**Crystals that contain tantalum: computed shear modulus, Poisson's ratio and elastic constant C11**

Below are 10 crystals that contain tantalum with their shear modulus, Poisson's ratio and elastic constant C11. The values were calculated with MACE-MPA-0, using MACE 0.3.16.

| crystal | structure | shear modulus (GPa) | Poisson's ratio | C11 (GPa) |
|---|---|---|---|---|
| K2TaVO6 | P4/mmm | 113.5 | 0.23 | 362 |
| K2TaNbO6 | Fm-3m | 107.3 | 0.24 | 357 |
| Ta3SnTe6 | P6_3/mcm | 21.6 | 0.24 | 84 |
| TaNbMoC3 | I4mm | 184.6 | 0.27 | 610 |
| SrTaRu2Si2 | P4mm | 33.8 | 0.30 | 169 |
| Ta2Hg2O7 | Fd-3m | 67.3 | 0.31 | 230 |
| HfTaC | P3m1 | 75.3 | 0.32 | 359 |
| BaSrTa2O6 | P4/mmm | 71.4 | 0.32 | 322 |
| TaInSi2O8 | I-4m2 | 80.0 | 0.33 | 365 |
| Ta3Ru2W | P4/mmm | 81.2 | 0.35 | 345 |

Sorting by Poisson's ratio does not sort the shear modulus in any recognizable way. The Poisson's ratio is highest for Ta3Ru2W (0.35) and lowest for K2TaVO6 (0.23).